The maximum shift of a host atom, maximum gap near the Fermi level and defect formation energy given below for 8 point defects in crystals that contain bismuth were obtained from PBE+D3(BJ) calculations performed with Quantum ESPRESSO.

```
crystal   crystal structure                                      defect  max. shift of a host atom (Å)  max. gap near the Fermi level (eV)  defect formation energy (eV)
BiF5                   I4/m            H interstitial, cell of 25 atoms                            0.4                                3.63                        -1.889
CuBiSCl2               Cmcm            S interstitial, cell of 31 atoms                            1.1                                0.85                         1.036
BiSCl                  Pnma            S interstitial, cell of 25 atoms                            0.7                                1.25                         1.440
Bi3SbTe6                R3m  Te vacancy (site 4 of 6), cell of 29 atoms                            0.2                                0.37                         1.613
BiSb3Te6                R3m  Te vacancy (site 2 of 6), cell of 29 atoms                            0.2                                0.24                         1.644
BiTe                  P-3m1  Bi vacancy (site 1 of 3), cell of 35 atoms                            0.2                                0.29                         1.816
BiSbTe3                R-3m                Bi vacancy, cell of 29 atoms                            0.5                                0.27                         2.309
BiSeBr                 Pnma                Bi vacancy, cell of 23 atoms                            1.9                                0.79                         2.909
```

The maximum gap near the Fermi level ranges from 0.24 eV for the Te vacancy in BiSb3Te6 to 3.63 eV for the H interstitial in BiF5. On the whole, the maximum gap near the Fermi level tends to be smaller where the defect formation energy is higher. The trend does not hold for the Bi vacancy in BiSeBr and the Te vacancy in BiSb3Te6. The defect formation energy is higher for the Bi vacancy in BiSeBr (2.909 eV) than for the Te vacancy in BiSb3Te6 (1.644 eV), but the maximum gap near the Fermi level of the Bi vacancy in BiSeBr, 0.79 eV, is larger than the 0.24 eV of the Te vacancy in BiSb3Te6. The mean maximum gap near the Fermi level is 0.29 eV for the 4 crystals that contain tellurium and 1.63 eV for those that do not. In all cases the defects carry no charge, and the energies assume that atoms are exchanged with the pure elements.